**Survey of band gap and formation energy across crystals that contain zirconium**

The table below gives the band gap and formation energy of 7 crystals that contain zirconium, calculated with PBEsol in ABINIT. Unlike the other columns, the mean atomic mass is taken from the formula rather than from the calculations.

```
crystal,structure,mean atomic mass (u),band gap (eV),formation energy (eV/atom)
ZrWN,P3m1,96.4,0.00,-0.783
ZrAlWC,P6_3mc,78.5,0.00,-0.432
Zr2C,Fd-3m,64.8,0.00,-0.715
Zr3HfO8,C222,48.3,3.99,-3.507
ZrTiO4,P2_1,33.8,2.59,-3.299
Zr3Si3N8,C2,33.6,1.53,-1.288
Ca2ZrTiO6,Fm-3m,31.5,2.49,-3.191
```

Taken as a whole, the table suggests that a smaller band gap usually accompanies a higher formation energy. A mean band gap of 3.02 eV is found for the 3 crystals that contain oxygen, and one of 0.38 eV for those that do not.

With PBEsol, calculated band gaps tend to come out smaller than those measured.